### Results for hydrogen interstitials: gap between filled and empty levels and maximum atomic spin moment

The gap between filled and empty levels and maximum atomic spin moment reported here for 6 hydrogen interstitials are calculated values. They were obtained with VASP 6.6.1, using PBE+D3(BJ).

| crystal | crystal structure | defect | gap between filled and empty levels (eV) | max. spin moment of an atom (μB) |
|---|---|---|---|---|
| HfS2 | CdI2 type | H interstitial, +3% biaxial strain in the (0001) plane, cell of 28 atoms | 0.000 | 0.1 |
| Pb2I3Cl | P3m1 | H interstitial, cell of 37 atoms | 0.191 | 0.1 |
| ZrZnI6 | R3 | H interstitial, cell of 33 atoms | 0.000 | 0.2 |
| MgPb3I8 | P2/m | H interstitial, cell of 25 atoms | 0.626 | 0.2 |
| Sb2SeSI2 | Pmn2_1 | H interstitial, cell of 25 atoms | 0.000 | 0.3 |
| NiIBr | R3m | H interstitial, cell of 25 atoms | 0.130 | 1.3 |

The maximum atomic spin moment does not follow the gap between filled and empty levels in any clear way for these crystals.